For 12 crystals that contain magnesium, we calculated the minimum optical phonon frequency, volume per atom and maximum zone-centre phonon frequency without LO shift with SevenNet-0 in SevenNet 0.13.0, and the results are listed in the table.

```
crystal              min. optical phonon at Γ (cm⁻¹)  volume per atom (Å³)  max. phonon at Γ, no LO shift (cm⁻¹)
MgCdS2 (P4/mmm)                                74.04                19.570                                 228.3
Mg3Cd3SeS5 (Pmm2)                              45.41                19.955                                 311.4
Mg3Ni4Si3 (Pm)                                 86.47                14.238                                 398.6
MgGaCd (I-4m2)                                 52.97                24.019                                 222.4
Mg2Zn3O5 (Imm2)                                85.50                12.379                                 554.3
MgRu2 (cubic Laves)                            59.91                16.135                                 366.2
LaMgAlO4 (I4mm)                              -288.09                12.522                                 814.3
CaMgFeH6 (F-43m)                             -344.90                 8.557                                2028.8
Mg2ZnO3 (P-3m1)                               133.09                 9.832                                 594.1
Li4Mg (C2/m)                                  107.79                19.971                                 280.5
Mg2Ni3B (R-3m)                                 42.60                11.840                                 356.1
Mg5CuO6 (C2/m)                                148.92                 9.701                                 595.2
```

The largest volume per atom in the table belongs to MgGaCd, at 24.019 Å³, and the smallest to CaMgFeH6, at 8.557 Å³. In most cases, going to a crystal with a higher maximum zone-centre phonon frequency without LO shift brings a smaller volume per atom. Mg3Ni4Si3 and Mg2Ni3B run against this: Mg3Ni4Si3 has the higher maximum zone-centre phonon frequency without LO shift (398.6 cm⁻¹ against 356.1 cm⁻¹), yet its volume per atom is larger (14.238 Å³ against 11.840 Å³). Look also at LaMgAlO4 and Mg2ZnO3. The maximum zone-centre phonon frequency without LO shift is higher for LaMgAlO4, with 814.3 cm⁻¹ against 594.1 cm⁻¹ for Mg2ZnO3. The volume per atom of LaMgAlO4, however, is larger: 12.522 Å³ for LaMgAlO4 against 9.832 Å³ for Mg2ZnO3. Averaged over the 3 crystals that contain cadmium, the volume per atom is 21.181 Å³, compared with 12.797 Å³ for the remaining ones.

In the table of phonon frequencies, a negative value stands for an imaginary frequency. An imaginary frequency tells us that the structure is not stable in this form.